Calculated minimum direct gap, ionisation energy and electron affinity for films that contain sodium

For 6 films that contain sodium, the minimum direct gap, ionisation energy and electron affinity given here come from LAK calculations run in VASP. The geometries were relaxed with r2SCAN prior to these calculations.

```
crystal         crystal structure    film  minimum direct gap (eV)  ionisation energy (eV)  electron affinity (eV)
RbNaF2(110)                P4/mmm  13.2 Å                      5.2                    5.95                    0.73
Na4SeS(101)                P4/mmm  11.5 Å                      2.8                    4.27                    1.43
Na3SbS4(001)                I-43m  17.8 Å                      2.8                    6.62                    3.86
Na2S(111)            antifluorite   3.8 Å                      2.7                    4.25                    1.51
NaInSe2(11-20)               R-3m   7.9 Å                      2.5                    5.75                    3.23
NaNO2(010)                   Imm2  10.8 Å                      2.5                    6.68                    4.27
```

Where the minimum direct gap is larger, the electron affinity is mostly smaller. The tendency does not hold for Na3SbS4(001) and Na2S(111). With a larger minimum direct gap (2.8 eV against 2.7 eV), Na3SbS4(001) still has a larger electron affinity (3.86 eV against 1.51 eV).